### Calculated substitution energy, change in volume per atom and distance to the site's neighbours for point defects in crystals that contain gallium

The numbers below are calculated, not measured: substitution energy, change in volume per atom and distance to the site's neighbours for 15 point defects in crystals that contain gallium, obtained with r2SCAN in the unnamed code.

```
crystal       crystal structure                                                                defect  substitution energy (eV)  change in volume (%)  mean distance to neighbours (Å)
Ga6In2Sb3As5               P3m1                                            Se-doped, cell of 48 atoms                     -0.81                 -0.58                           2.6633
Ga3InSb2As2                P3m1  Al-doped, +1.6% biaxial strain in the (0001) plane, cell of 32 atoms                     -0.28                 -0.03                           2.6226
Zn3Ga2Se6                    R3                                             S-doped, cell of 33 atoms                     -0.27                 -1.00                           2.3736
Nb2GaC                 P6_3/mmc                                            Al-doped, cell of 32 atoms                      0.08                  0.05                           2.9856
Ga2CuAsSe2                I-4m2                                            Br-doped, cell of 30 atoms                      1.14                  2.11                           2.6905
Ga4SbAsP2                  Amm2                                            Si-doped, cell of 32 atoms                      1.33                 -0.34                           2.4184
AlGa2InAs4                  R3m                                            Hg-doped, cell of 48 atoms                      1.66                  0.75                           2.6177
AlGa3In2As6                P3m1                                            Ge-doped, cell of 48 atoms                      1.70                  0.57                           2.5356
GaInAsP              I2_12_12_1                                            Si-doped, cell of 32 atoms                      1.75                 -0.17                           2.4868
AlGa2AsP2                  P3m1                                            Si-doped, cell of 24 atoms                      1.83                 -0.15                           2.4049
Ga2Se3                       Cc                                            Hg-doped, cell of 50 atoms                      1.89                  0.63                           2.6572
AlGaAsN                    Pmm2                                             C-doped, cell of 32 atoms                      1.92                  0.49                           2.0143
AlGa5P6                    C222                                             C-doped, cell of 24 atoms                      3.01                 -3.95                           2.0291
AlGa3P4                   P-4m2                                             C-doped, cell of 32 atoms                      3.03                 -2.98                           2.0299
InGaZnO4                    R3m                                            Ir-doped, cell of 49 atoms                      3.17                 -0.82                           2.0840
```

The distance to the site's neighbours ranges from 2.0143 Å for C-doped AlGaAsN up to 2.9856 Å for Al-doped Nb2GaC. Looking down the columns, crystals with a larger distance to the site's neighbours usually show a lower substitution energy.

Compare Hg-doped Ga2Se3 with S-doped Zn3Ga2Se6. Although Hg-doped Ga2Se3 has the larger distance to the site's neighbours, 2.6572 Å against 2.3736 Å, its substitution energy of 1.89 eV is higher than that of S-doped Zn3Ga2Se6, -0.27 eV. Splitting the table helps here: 6 crystals contain aluminium, with a mean distance to the site's neighbours of 2.2719 Å, while the others average 2.5536 Å. With a distance to the site's neighbours of 2.6633 Å for Se-doped Ga6In2Sb3As5 and 2.6572 Å for Hg-doped Ga2Se3, the two are close in that respect, yet the substitution energy is quite different (-0.81 eV versus 1.89 eV).

The defect energies are for neutral defects, with atoms taken from or given to the pure elements.